### Point defects in crystals that contain nitrogen compared by maximum gap near the Fermi level and maximum atomic spin moment

Collected below are 19 point defects in crystals that contain nitrogen and their maximum gap near the Fermi level and maximum atomic spin moment, each value the result of a PBE0@PBE calculation in GPAW. The structures themselves come from an earlier relaxation with PBE.

```
crystal,crystal structure,defect,max. gap near the Fermi level (eV),max. spin moment of an atom (μB)
AlBN2,P-4m2,"N vacancy, cell of 31 atoms",2.07,0.1
B3PN2,Cm,"P vacancy (site 2 of 2), cell of 35 atoms",1.50,0.1
LiYNCl,R3m,"N vacancy, cell of 27 atoms",1.96,0.1
Mg2SiGeN4,Pc,"Bi-doped, cell of 32 atoms",1.79,0.1
Si3Ge3N8,Cc,"N vacancy (site 4 of 8), cell of 27 atoms",1.79,0.1
Si2GeN4,Pm,"Sb-doped, cell of 28 atoms",2.04,0.2
Zr3Hf3N4O6,Cm,12.5% C,2.51,0.2
Al5GaN6,P31m,5.56% C,3.01,0.2
MgZnSi2N4,P2_1,12.5% C,2.46,0.2
Si3N4,P31c,"N vacancy (site 1 of 4), cell of 27 atoms",1.93,0.2
AlN,wurtzite,"Al vacancy, cell of 35 atoms",2.97,0.2
Al3Ga2InN6,Cm,"Ga vacancy (site 1 of 2), cell of 35 atoms",1.13,0.2
GaAlN2,Cm,"Al vacancy (site 1 of 3), cell of 35 atoms",1.84,0.2
Ge3N4,I-43d,"C-doped, cell of 28 atoms",2.89,0.2
Si5GeN8,Cc,"C-doped, cell of 28 atoms",2.87,0.2
AlB2N3,Cmc2_1,"N interstitial, cell of 49 atoms",3.05,0.2
YGa9In2N12,P1,"Ga vacancy (site 4 of 9), cell of 23 atoms",1.38,0.3
GaInN2,R3m,"In vacancy, cell of 27 atoms",1.40,0.3
LiSiNO,Pca2_1,"Li-on-Si antisite, cell of 32 atoms",4.86,0.4
```

Set side by side, the maximum atomic spin moments and maximum gaps near the Fermi level in the table do not follow each other in any obvious way. Split the table in two. The 3 crystals that contain indium average 1.30 eV in maximum gap near the Fermi level, the remainder 2.47 eV.